Table of minimum direct gaps for a set of crystals that contain aluminium

The table below lists the minimum direct gaps of 9 crystals that contain aluminium, as calculated with rSCAN in VASP 6.6.1. All calculations start from structures that had previously been relaxed with PBEsol. The column for mean atomic mass requires no calculation, since it is determined by the formula.

```json
[
  {"crystal": "AlIn2SbAs2", "structure": "Imm2", "mean atomic mass (u)": 88, "minimum direct gap (eV)": 0.41},
  {"crystal": "AlInP2", "structure": "R3m", "mean atomic mass (u)": 51, "minimum direct gap (eV)": 2.13},
  {"crystal": "K4TaAlCl12", "structure": "R-3m", "mean atomic mass (u)": 44, "minimum direct gap (eV)": 1.62},
  {"crystal": "InAlN2", "structure": "R3m", "mean atomic mass (u)": 42, "minimum direct gap (eV)": 0.93},
  {"crystal": "LaYAl2O6", "structure": "Fm-3m", "mean atomic mass (u)": 38, "minimum direct gap (eV)": 3.64},
  {"crystal": "AlGaO3", "structure": "Cm", "mean atomic mass (u)": 29, "minimum direct gap (eV)": 4.04},
  {"crystal": "YSc2Al3N6", "structure": "C2", "mean atomic mass (u)": 29, "minimum direct gap (eV)": 2.16},
  {"crystal": "AlN", "structure": "wurtzite", "mean atomic mass (u)": 20, "minimum direct gap (eV)": 4.79},
  {"crystal": "Al2B3N5", "structure": "R3m", "mean atomic mass (u)": 16, "minimum direct gap (eV)": 4.26}
]
```

On the whole, mean atomic mass and minimum direct gap move in opposite directions across the table, although individual crystals depart from this. One departure from the trend concerns AlInP2 and InAlN2. With a mean atomic mass of 51 u, AlInP2 lies above InAlN2 at 42 u, but its minimum direct gap, 2.13 eV, is larger than that of InAlN2, 0.93 eV.